### Table of mean nearest-neighbour distance, density and maximum zone-centre phonon frequency without LO shift for crystals of space group I4/mcm

Calculations with PET-OMat-S in UPET 0.3.1 provided the mean nearest-neighbour distance, density and maximum zone-centre phonon frequency without LO shift of the 19 crystals of space group I4/mcm listed here.

```
crystal  mean nearest-neighbour distance (Å)  density (g/cm³)  max. phonon at Γ, no LO shift (cm⁻¹)
CrCdF4                                 2.088             4.96                                 445.7
SrTiO3                                 2.112             4.98                                 791.3
Ti2Ni                                  2.528             5.79                                 305.8
Zr2Fe                                  2.711             7.04                                 216.7
Zr2Ni                                  2.715             7.23                                 205.9
Al3Mo5                                 2.581             7.55                                 536.4
Fe5SnB2                                2.125             7.63                                 642.1
Fe5GeB2                                2.114             7.66                                 589.8
Zr2Rh                                  2.809             7.85                                 205.8
Co2Cu                                  2.245             8.48                                 397.6
Co2Ni                                  2.270             8.53                                 407.1
Co2Ag                                  2.276             8.54                                 298.3
HgPbSe2                                2.887             8.95                                 172.1
Co2Rh                                  2.313             9.20                                 327.6
Th2In                                  3.215            10.41                                 168.2
Th2Ag                                  3.124            11.20                                 150.7
Th2Pd                                  3.070            11.80                                 142.0
Ta2Ag                                  2.681            14.29                                 301.9
Ta2Ir                                  2.697            17.38                                 246.7
```

In this set, CrCdF4 has the smallest mean nearest-neighbour distance, 2.088 Å, and Th2In the largest, 3.215 Å. The maximum zone-centre phonon frequency without LO shift and the mean nearest-neighbour distance tend to run in opposite directions: a higher maximum zone-centre phonon frequency without LO shift usually comes with a smaller mean nearest-neighbour distance. Al3Mo5 does not follow this tendency: its maximum zone-centre phonon frequency without LO shift is higher than that of Co2Cu (536.4 cm⁻¹ compared with 397.6 cm⁻¹), yet its mean nearest-neighbour distance is larger (2.581 Å compared with 2.245 Å).